In this example, the unnamed code and PBEsol were used to calculate the volume per atom, shortest interatomic distance and c/a ratio for 16 crystals of two elements, and the results are collected in the table below.

```json
[
  {"crystal": "B4C (R-3m)", "volume per atom (Å³)": 7.32, "shortest distance (Å)": 1.33, "c/a": 2.15},
  {"crystal": "Al2O3 (R-3)", "volume per atom (Å³)": 9.00, "shortest distance (Å)": 1.84, "c/a": 2.79},
  {"crystal": "V2O3 (corundum)", "volume per atom (Å³)": 9.36, "shortest distance (Å)": 1.95, "c/a": 2.98},
  {"crystal": "Co2P (P-62m)", "volume per atom (Å³)": 10.34, "shortest distance (Å)": 2.13, "c/a": 0.59},
  {"crystal": "TaCo3 (R-3m)", "volume per atom (Å³)": 11.55, "shortest distance (Å)": 2.40, "c/a": 3.63},
  {"crystal": "Mn3Sn (P6_3/mmc)", "volume per atom (Å³)": 13.23, "shortest distance (Å)": 2.43, "c/a": 0.79},
  {"crystal": "TaSi2 (P6_222)", "volume per atom (Å³)": 14.30, "shortest distance (Å)": 2.55, "c/a": 1.38},
  {"crystal": "NbIr3 (P6_3/mmc)", "volume per atom (Å³)": 14.62, "shortest distance (Å)": 2.72, "c/a": 0.80},
  {"crystal": "NbP (I4_1md)", "volume per atom (Å³)": 15.87, "shortest distance (Å)": 2.52, "c/a": 3.40},
  {"crystal": "SnO (litharge)", "volume per atom (Å³)": 16.20, "shortest distance (Å)": 2.21, "c/a": 1.21},
  {"crystal": "MoS2 (3R-MoS2 type)", "volume per atom (Å³)": 16.21, "shortest distance (Å)": 2.38, "c/a": 5.57},
  {"crystal": "SiSe2 (2H-MoS2 type)", "volume per atom (Å³)": 18.85, "shortest distance (Å)": 2.53, "c/a": 3.21},
  {"crystal": "BiRh (NiAs type)", "volume per atom (Å³)": 20.63, "shortest distance (Å)": 2.76, "c/a": 1.37},
  {"crystal": "Mo3Te4 (R-3)", "volume per atom (Å³)": 24.70, "shortest distance (Å)": 2.67, "c/a": 1.16},
  {"crystal": "GeTe (R3m)", "volume per atom (Å³)": 26.16, "shortest distance (Å)": 2.83, "c/a": 2.51},
  {"crystal": "Na3Sb (P6_3/mmc)", "volume per atom (Å³)": 28.88, "shortest distance (Å)": 3.07, "c/a": 1.78}
]
```

Comparing shortest interatomic distance and c/a ratio in this table, no clear relation between the two appears. Compare TaSi2 and NbP: their shortest interatomic distance is nearly the same (2.55 Å and 2.52 Å), but their c/a ratio differs clearly (1.38 and 3.40). A quick scan shows that the c/a ratio ranges from 0.59 for Co2P up to 5.57 for MoS2.